## How crystals of space group I4mm compare in band gaps

What follows are the calculated band gaps of 10 crystals of space group I4mm. The method was r2SCAN, and the program was GPAW. The mean atomic mass comes from the formula alone, not from the calculations.

```
crystal	band gap (eV)	mean atomic mass (u)
Rb2KAsCl5F	3.758	48
BaSrTi2O6	2.242	42
TaNbO5	1.756	51
K2SnI4BrCl	0.795	91
Cs2SnI4BrCl	0.759	112
Rb2SnI4BrCl	0.758	101
TiTaVC3	0.000	53
InCu2Au2Sb	0.000	126
Pd2Pt2SiGe3	0.000	106
SrPd2SbAs	0.000	99
```

Look at K2SnI4BrCl 0.795 eV, Rb2SnI4BrCl 0.758 eV, Cs2SnI4BrCl 0.759 eV. Here one element steps down its group of the periodic table, but the band gap does not change in a single direction. In most cases, the crystals with the higher mean atomic mass show the smaller band gap. Cs2SnI4BrCl and TiTaVC3 break the pattern. The mean atomic mass of Cs2SnI4BrCl, 112 u, is higher than the 53 u of TiTaVC3. Even so, its band gap is larger: 0.759 eV against 0.000 eV.

Computing a crystal's properties does not show that it can be made. Several of these crystals exist only on paper.